Calculated values of band gap, mean nearest-neighbour distance and elastic constant C44 for crystals of space group R-3m that contain platinum

The table lists the band gap, mean nearest-neighbour distance and elastic constant C44 of 9 crystals of space group R-3m that contain platinum, calculated with PBEsol in VASP.

| crystal | band gap (eV) | mean nearest-neighbour distance (Å) | C44 (GPa) |
|---|---|---|---|
| PtGeO2 | 0.0 | 2.033 | 34.48 |
| Mg2Pt3O8 | 1.7 | 2.034 | 18.74 |
| Ni2PtSi4 | 0.0 | 2.338 | 86.80 |
| LiPt2S3 | 0.8 | 2.415 | 4.13 |
| NaPt2S3 | 1.0 | 2.444 | 7.33 |
| PtSn3S8 | 0.9 | 2.462 | 27.19 |
| CuPt | 0.0 | 2.636 | 62.16 |
| Ta2Al3Pt | 0.0 | 2.637 | 123.76 |
| K4PdPt | 0.9 | 3.252 | 8.16 |

A higher elastic constant C44 is, in most cases, accompanied by a smaller band gap. Mg2Pt3O8 departs from this trend. Its elastic constant C44 is higher than that of LiPt2S3 (18.74 GPa against 4.13 GPa), yet its band gap is larger (1.7 eV against 0.8 eV).

Of the crystals in the table, Ta2Al3Pt has the highest elastic constant C44 (123.76 GPa) and LiPt2S3 the lowest elastic constant C44 (4.13 GPa). The 3 crystals that contain sulfur have a mean elastic constant C44 of 12.88 GPa, compared with 55.68 GPa for the others.